Results for crystals of two elements: density of states near the Fermi level and Fermi velocity

This table contains density of states near the Fermi level and Fermi velocity of 17 crystals of two elements. The values come from revTPSS calculations run in VASP. The crystal structures were relaxed with r2SCAN beforehand. The mean atomic mass is not a calculated result. It follows from the chemical formula.

\begin{tabular}{lrrrr}
\hline
crystal & structure & mean atomic mass (u) & DOS within 0.2 eV of the Fermi level (states/eV per atom) & mean Fermi velocity (×10⁵ m/s) \\
\hline
Al3Cu & P4/mmm & 36.1 & 0.296 & 11.0 \\
AlMo & Cmmm & 61.5 & 0.544 & 6.2 \\
CsSb & P6\_3/mmc & 127.3 & 4.567 & 0.9 \\
RhRu3 & Pmm2 & 101.5 & 0.896 & 5.0 \\
CuRh & Cmmm & 83.2 & 1.254 & 3.5 \\
IrRu3 & Pmm2 & 123.9 & 0.813 & 5.8 \\
Au3Ge & Fm-3m & 165.9 & 0.190 & 11.5 \\
TaAl & Cmmm & 104.0 & 0.364 & 5.7 \\
CoRu3 & Pmm2 & 90.5 & 0.983 & 4.0 \\
Al3Co & P4/mmm & 35.0 & 0.436 & 5.9 \\
AlW & Cmmm & 105.4 & 0.444 & 7.0 \\
Al3Pt & P4/mmm & 69.0 & 0.326 & 8.4 \\
InP & WC type & 72.9 & 0.470 & 8.6 \\
ZnCu & CsCl type & 64.5 & 0.245 & 12.9 \\
AgW3 & Cu3Au type & 164.8 & 0.554 & 6.3 \\
SiSn & rock salt & 73.4 & 0.527 & 12.9 \\
CsSb & zinc blende & 127.3 & 5.407 & 0.6 \\
\hline
\end{tabular}

Along the series CoRu3 4.0 ×10⁵ m/s, RhRu3 5.0 ×10⁵ m/s, IrRu3 5.8 ×10⁵ m/s, where one element moves down its group, the Fermi velocity rises at each step. The data show a tendency for Fermi velocity to decrease as density of states near the Fermi level increases: entries with a higher density of states near the Fermi level mostly have a lower Fermi velocity. SiSn and Al3Pt do not follow this tendency. SiSn has the higher density of states near the Fermi level (0.527 states/eV per atom against 0.326 states/eV per atom), but its Fermi velocity is higher (12.9 ×10⁵ m/s against 8.4 ×10⁵ m/s).